I calculated the mean nearest-neighbour distance, density of states near the Fermi level and density of 12 crystals that contain antimony with r2SCAN, using VASP 6.6.1, and put the results in the table below. The mean atomic mass column comes straight from the chemical formula, not from the calculations.

| crystal | structure | mean nearest-neighbour distance (Å) | DOS within 0.2 eV of the Fermi level (states/eV per atom) | mean atomic mass (u) | density (g/cm³) |
|---|---|---|---|---|---|
| Pt7Sb | Fm-3m | 2.825 | 1.051 | 186 | 19.37 |
| SnSb2Te2Se2 | R-3m | 2.970 | 0.296 | 111 | 6.43 |
| Rh2Sb | antifluorite | 2.596 | 0.403 | 109 | 10.10 |
| SrPd2Sb2 | P4/nmm | 2.838 | 0.438 | 109 | 7.70 |
| Cd4Sb2O | I4/mmm | 2.470 | 0.186 | 101 | 7.33 |
| MgSnSb2 | R3m | 2.792 | 0.105 | 97 | 4.61 |
| SrCu2Sb2 | P-3m1 | 2.737 | 0.463 | 92 | 6.16 |
| GaAlSb2 | R-3m | 2.861 | 0.528 | 85 | 5.96 |
| AlIn2SbN2 | I-4m2 | 2.210 | 0.273 | 68 | 6.11 |
| Al2GaSb2N | P3m1 | 2.303 | 0.190 | 64 | 4.57 |
| B4SbAs5 | R3m | 2.117 | 0.101 | 54 | 5.46 |
| AlB3Sb2P2 | Amm2 | 2.132 | 0.151 | 46 | 4.48 |

I get the highest density for Pt7Sb, 19.37 g/cm³, and the lowest density for AlB3Sb2P2, 4.48 g/cm³. As a rough trend, the entries with a higher density also have a higher mean atomic mass. One case that doesn't fit is AlIn2SbN2 compared with MgSnSb2. The density of AlIn2SbN2 is 6.11 g/cm³ and that of MgSnSb2 is 4.61 g/cm³, but the mean atomic mass of AlIn2SbN2 (68 u) is lower than the 97 u of MgSnSb2. Although its atoms are heavier, MgSnSb2 is the less dense of the two because they take up more room: 34.8 Å³ per atom against 18.4 Å³ for AlIn2SbN2.